The table lists the lattice parameter a and bulk modulus of 11 crystals of space group Pmmm that contain silicon, calculated with PET-OMAD-S in UPET.

```
crystal       a (Å)  bulk modulus (GPa)
ZrTiSiGe     3.7670               120.0
ZrTi3Si4     3.6838               126.7
Hf2TaNbSi4   3.6437               154.3
Ti2SiGe      3.6244               127.7
Ti2NbVPdSi3  3.6133               165.0
HfNb3Si4     3.6016               155.6
Ti3NbSi2Ge2  3.5777               134.4
Ti3NbSi4     3.5560               139.0
Ti3VSi4      3.5162               143.7
V4Si3Ge      3.2824               166.2
Hf2SiGeO8    3.0062               226.7
```

On the whole, the lattice parameter a is smaller where the bulk modulus is higher. The tendency does not hold for Hf2TaNbSi4 and Ti3NbSi2Ge2. Although Hf2TaNbSi4 has the higher bulk modulus of the two (154.3 GPa, 134.4 GPa), its lattice parameter a of 3.6437 Å is larger than the 3.5777 Å of Ti3NbSi2Ge2. Of all the entries, Hf2SiGeO8 has the highest bulk modulus, at 226.7 GPa. The lowest is that of ZrTiSiGe, at 120.0 GPa. Averaged over the 7 crystals that contain titanium, the bulk modulus is 136.6 GPa, against 175.7 GPa for the rest. Calculations of this sort leave open whether all these crystals can be made. Some have so far existed only on paper.